Calculated band gap and mean nearest-neighbour distance of crystals that contain phosphorus

In the table below are the band gap and mean nearest-neighbour distance of 21 crystals that contain phosphorus. These values were not taken from elsewhere but calculated by us with r2SCAN in the unnamed plane-wave code. No calculation stands behind the mean atomic mass, which we obtained from the formula of each crystal.

| crystal | structure | band gap (eV) | mean atomic mass (u) | mean nearest-neighbour distance (Å) |
|---|---|---|---|---|
| In6Sb3As2P | P3m1 | 0.0 | 102.9 | 2.694 |
| ScP | rock salt | 0.0 | 38.0 | 2.659 |
| La2Pd4As3P | Amm2 | 0.0 | 95.9 | 2.604 |
| In5SbAsP3 | R3m | 0.0 | 86.4 | 2.598 |
| In3As2P | Cmc2_1 | 0.4 | 87.5 | 2.587 |
| AlGaIn4As4P2 | P1 | 0.8 | 76.5 | 2.464 |
| AlGa2In3As2P4 | Cm | 1.2 | 65.4 | 2.451 |
| Ga4In2As3P3 | Cm | 1.1 | 68.9 | 2.424 |
| Al4As3P | Amm2 | 1.7 | 45.5 | 2.418 |
| Al5GaAs3P3 | P3m1 | 1.7 | 43.5 | 2.396 |
| Al3InP4 | Pmm2 | 1.8 | 40.0 | 2.390 |
| Mg2VGaP4 | I-4 | 0.3 | 36.6 | 2.348 |
| MgSiP2 | I-42d | 1.6 | 28.6 | 2.326 |
| MoP2 | Pa-3 | 0.0 | 52.6 | 2.297 |
| RuP2 | Pnnm | 0.6 | 54.3 | 2.277 |
| Al5AsP3N | Imm2 | 1.6 | 31.7 | 2.260 |
| Al4As2PN | Cm | 0.5 | 37.8 | 2.160 |
| TlBAsP | R3m | 0.0 | 80.3 | 2.160 |
| LuYP4C4 | P4/m | 0.0 | 43.6 | 1.918 |
| GaB3P2N2 | Cm | 0.0 | 24.0 | 1.677 |
| MgVPO6 | Cm | 2.5 | 22.5 | 1.648 |

The mean nearest-neighbour distance ranges from 1.648 Å for MgVPO6 up to 2.694 Å for In6Sb3As2P. The table suggests that a higher mean atomic mass goes, more often than not, with a larger mean nearest-neighbour distance. The comparison between TlBAsP and ScP runs the other way. Although the mean atomic mass of TlBAsP is higher, at 80.3 u against 38.0 u, its mean nearest-neighbour distance is smaller, at 2.160 Å against 2.659 Å.